Each row gives the calculated density of states near the Fermi level and work function for one of 7 films that contain copper. The calculations used vdW-DF2, run in SIESTA 5.4.2. The geometries come from an earlier relaxation with PBEsol.

| crystal | crystal structure | film | DOS within 0.2 eV of the Fermi level (states/eV per atom) | work function (eV) |
|---|---|---|---|---|
| Cu2Sb(100) | P4/nmm | 7.9 Å | 0.4 | 4.692 |
| CrCuSe2(11-20) | R3m | 7.4 Å | 0.2 | 5.112 |
| Ni3Cu2(0001) | – | 10 Å, Cu at the surface | 1.2 | 5.019 |
| Cu3Se2(100) | P-42_1m | 9.4 Å | 0.7 | 5.620 |
| CoCuGe2(100) | Pmn2_1 | 7.0 Å | 0.7 | 4.599 |
| Zn3Ga3CuAu2(10-10) | – | 12 Å, Cu at the surface | 0.4 | 4.365 |
| CuO(101) | P4_2/mmc | 10.1 Å | 0.6 | 5.774 |

Of all entries, Ni3Cu2(0001) has the highest density of states near the Fermi level, at 1.2 states/eV per atom. CrCuSe2(11-20) has the lowest, at 0.2 states/eV per atom. The work function and the density of states near the Fermi level show no evident connection here.